Below are 8 crystals of space group P4/mmm with their density and Fermi velocity. I computed every value in CP2K at the PBE level.

```
crystal	density (g/cm³)	mean Fermi velocity (×10⁵ m/s)
Fe2PdPt	12.22	4.1
MnFeNi2	7.89	3.9
AgInTe2	7.08	7.4
GaInSb2	6.69	9.3
Zr2SN	6.34	8.0
GaInAs2	6.16	8.5
MnCrSe2	5.55	5.3
MgIn	4.75	12.7
```

The density and the Fermi velocity tend to run against each other: where the density is higher, the Fermi velocity is mostly lower. GaInSb2 has a higher density than MnCrSe2 (6.69 g/cm³ against 5.55 g/cm³), yet its Fermi velocity is higher (9.3 ×10⁵ m/s against 5.3 ×10⁵ m/s).